### Crystals of space group F-43m that contain fluorine and their calculated formation energy and band gap

For 7 crystals of space group F-43m that contain fluorine, the formation energy and band gap given here were obtained from r2SCAN calculations carried out with GPAW 26.7.0. The mean atomic mass needs no calculation of the crystal and is obtained from the formula alone.

```
crystal	mean atomic mass (u)	formation energy (eV/atom)	band gap (eV)
TlO4F	47.90	1.2872	0.0
VTlAgF6	53.02	-2.4155	0.0
MgIn2N2F2	45.71	-1.0828	0.0
MgAl2N2F2	20.61	-1.9001	1.6
KNaNiF6	26.09	-2.3958	2.4
RbKNiF6	33.03	-2.4687	2.5
CsKSiF6	34.90	-3.3592	8.1
```

The formation energy and the band gap tend to move in opposite directions: where the formation energy is higher, the band gap is mostly smaller. MgAl2N2F2 and VTlAgF6 go against this: MgAl2N2F2 has the higher formation energy of the two (−1.9001 eV/atom against −2.4155 eV/atom), yet its band gap is larger (1.6 eV against 0.0 eV). For the 3 crystals that contain potassium, the mean band gap comes to 4.3 eV, and for the others to 0.4 eV.